Here we look at 6 crystals of space group P4/mcc. For each one, the table gives the lattice parameter c and volume per atom, calculated with PET-MAD-S 1.6 using UPET.

| crystal | c (Å) | volume per atom (Å³) |
|---|---|---|
| Hf4AlGa | 5.24 | 19.878 |
| TaSe4 | 6.45 | 22.961 |
| NbSe4 | 6.47 | 23.034 |
| TaTe4 | 6.90 | 30.289 |
| NbTe4 | 6.90 | 30.381 |
| Sr2MgWO6 | 8.01 | 12.505 |

If we compare the lattice parameter c with the volume per atom, no clear pattern appears. Knowing one of them here does not tell us much about the other. Of all the crystals in the table, Sr2MgWO6 has the largest lattice parameter c, at 8.01 Å, and Hf4AlGa has the smallest lattice parameter c, at 5.24 Å.